We calculated the change in volume per atom and distance to the site's neighbours of 11 point defects in crystals that contain phosphorus with PET-MAD-S 1.6+D3(BJ) in UPET. The results are collected in the table below.

| crystal | crystal structure | defect | change in volume (%) | mean distance to neighbours (Å) |
|---|---|---|---|---|
| In6As5P | C222 | Si-doped, cell of 24 atoms | -0.30 | 2.554 |
| AlInAsP | R3m | Mg-doped, −1.5% biaxial strain in the (0001) plane, cell of 28 atoms | -0.09 | 2.497 |
| Ga2In2AsP3 | Pmm2 | 8.33% Ge | 0.85 | 2.483 |
| AlGaSbP | I2_12_12_1 | 25% Ge | 1.69 | 2.428 |
| GaP | R-3m | Ge-doped, +0.75% biaxial strain in the (0001) plane, cell of 28 atoms | 0.12 | 2.366 |
| In2AsP | R3m | Ru-doped, cell of 28 atoms | -1.87 | 2.335 |
| AlIn3P4 | P-43m | Si-doped, cell of 32 atoms | -0.68 | 2.289 |
| WMoP2Cl2 | P3m1 | O-doped, cell of 24 atoms | -0.19 | 2.054 |
| Ga3As2P | Imm2 | N-doped, cell of 30 atoms | -3.56 | 2.040 |
| AlGa5P2N4 | Cm | 12.5% C | 0.33 | 1.984 |
| Al3Ga4P3N4 | Cm | 12.5% C | 0.53 | 1.962 |

Knowing the distance to the site's neighbours of a crystal in this table does not tell us much about its change in volume per atom. The distance to the site's neighbours of O-doped WMoP2Cl2 is 2.054 Å and that of N-doped Ga3As2P is 2.040 Å, almost the same. Their changes in volume per atom, -0.19 % and -3.56 %, differ clearly. For the 5 crystals that contain arsenic, the mean change in volume per atom is -0.99 %, compared with 0.30 % for the others.